# Table of bulk modulus, shear modulus and elastic constant C13: crystals of space group R-3m

For 9 crystals of space group R-3m, bulk modulus, shear modulus and elastic constant C13 were calculated with PET-OMat-S, using UPET 0.3.1. The table gives the results.

```
crystal  bulk modulus (GPa)  shear modulus (GPa)  C13 (GPa)
Zr3HfN4              239.72                  131      170.3
Zr4HfN5              238.71                  130      170.8
Al3Co2               125.82                   57       65.7
Fe2PI                 41.50                   42       -4.0
TaVGe2               140.36                   42      128.7
Al4CoRh              117.30                   34       95.3
ZnCN2                100.12                   32       70.6
Ba2PI                 23.64                   13       16.5
CuSbS2                72.73                    9       58.9
```

- Crystals with a higher bulk modulus mostly have a higher shear modulus as well.
- Against the trend, ZnCN2 has a higher bulk modulus than Fe2PI, 100.12 GPa against 41.50 GPa, and a shear modulus that is lower, 32 GPa against 42 GPa.
- Mean shear modulus: 98 GPa for the 3 crystals that contain nitrogen, 33 GPa for the others.
- Of all entries, Zr3HfN4 shows the highest shear modulus (131 GPa) and CuSbS2 the lowest (9 GPa).